Point defects in crystals that contain hafnium: change in volume per atom and distance to the site's neighbours

For 6 point defects in crystals that contain hafnium, we calculated change in volume per atom and distance to the site's neighbours with PET-OMat-S, using UPET 0.3.1. The results are given in the following table.

```
crystal    crystal structure                                                             defect  change in volume (%)  mean distance to neighbours (Å)
Zr3HfO8                I-42m                                         Nb-doped, cell of 24 atoms                -1.045                            2.008
HfO2                P4_2/nmc  Ti-doped, −3% biaxial strain in the (001) plane, cell of 24 atoms                -0.531                            1.888
HfTiO4                    Cm                                                            12.5% N                 1.335                            2.109
HfTa2C3                P-3m1                                                            5.56% P                 2.522                            2.465
Hf3Al2WC2               P3m1                                                           12.5% Si                 3.433                            2.426
HfSiO4                  Cmmm                                                              25% P                18.088                            2.384
```

Among these crystals, HfSiO4 with 25% P has the largest change in volume per atom (18.088 %), while Nb-doped Zr3HfO8 has the smallest (-1.045 %). There is a general tendency for the change in volume per atom to be larger in crystals whose distance to the site's neighbours is larger. Against this trend, HfTa2C3 with 5.56% P has a larger distance to the site's neighbours than HfSiO4 with 25% P (2.465 Å versus 2.384 Å), and still the change in volume per atom of HfTa2C3 with 5.56% P is smaller: 2.522 % against 18.088 %.